**Results for crystals that contain tin: formation energy and volume per atom**

This page collects calculated formation energy and volume per atom for 14 crystals that contain tin. The calculations used MACE-MPA-0 as implemented in MACE. The column for mean atomic mass is taken from the formula of each crystal rather than calculated. These calculations say nothing about whether each crystal can be made. Some of them have never been more than hypothetical.

```
crystal             formation energy (eV/atom)  volume per atom (Å³)  mean atomic mass (u)
CeTi2Sn2Sb (P4mm)                      -0.2691                 25.52                 99.17
PtSnSe2S2 (Imm2)                       -0.3692                 24.12                 89.31
SrSnSe3 (Pnma)                         -0.9434                 27.98                 88.65
Sn5Se2S3 (R-3m)                        -0.4138                 26.13                 84.77
GeSn4C3 (Amm2)                          0.7123                 19.11                 72.94
SiGe6Sn (Pm)                            0.0433                 24.28                 72.82
Ti3Mn3Sn2 (P-6m2)                      -0.1177                 16.37                 68.23
Hf2GeSnO8 (Cmmm)                       -2.7088                 11.92                 56.36
CoCu2SnS4 (Fmm2)                       -0.3141                 19.50                 54.12
Sr2ZrSnS2O4 (I4/m)                     -2.2590                 17.12                 51.33
Cu2SnO4 (Pbam)                         -1.0171                 11.46                 44.26
SnAsO4 (I-4m2)                         -1.3935                 13.41                 42.94
SiGe4SnN8 (Pm)                         -0.1858                 13.03                 39.24
CaSnB2O6 (R-3)                         -2.5824                 11.40                 27.64
```

At the two ends of the volume per atom range are SrSnSe3, with 27.98 Å³, and CaSnB2O6, with 11.40 Å³. Sorting by volume per atom roughly sorts by mean atomic mass too: a larger volume per atom mostly goes with a higher mean atomic mass. An exception appears with SrSnSe3, whose volume per atom of 27.98 Å³ exceeds that of CeTi2Sn2Sb (25.52 Å³). Its mean atomic mass, 88.65 u, is nevertheless lower than that of CeTi2Sn2Sb, 99.17 u. The 3 crystals that contain selenium have a mean volume per atom of 26.08 Å³, the others one of 16.65 Å³.